Formation energy and band gap for a set of crystals of space group Cc

Calculations with PBE in Quantum ESPRESSO 7.5 provided the formation energy and band gap of 9 crystals of space group Cc, which are summarized in the table below. Only the mean atomic mass is not a calculated quantity here. It is fixed by the formula.

```
crystal	formation energy (eV/atom)	band gap (eV)	mean atomic mass (u)
GeSe4C	0.2640	1.2	66.8
Hf2SiN4	-1.3229	2.3	63.0
GaIn2Sb3	-0.1171	0.0	110.8
GaIn2N3	-0.0613	0.2	56.9
GaIn2P3	-0.2802	0.8	65.4
NbVO5	-2.4431	2.0	32.0
Sr2Hf2Pb2As	-0.3992	0.0	145.9
In4AsP3	-0.2317	0.2	78.4
GaIn2As3	-0.2667	0.0	87.4
```

- The series GaIn2N3 0.2 eV, GaIn2P3 0.8 eV, GaIn2As3 0.0 eV, GaIn2Sb3 0.0 eV replaces one element by the next one down the same group, and the band gap does not change in a single direction.
- The band gap and the mean atomic mass tend to move in opposite directions: a larger band gap usually comes with a lower mean atomic mass.
- Not every pair follows the rule. For GeSe4C the band gap is 1.2 eV and for GaIn2N3 it is 0.2 eV, yet the mean atomic mass of GeSe4C (66.8 u) is higher than that of GaIn2N3 (56.9 u).
- Averaged over the 5 crystals that contain indium, the band gap is 0.2 eV. For the remaining crystals the average is 1.4 eV.

The band gaps from PBE are generally somewhat smaller than measured band gaps.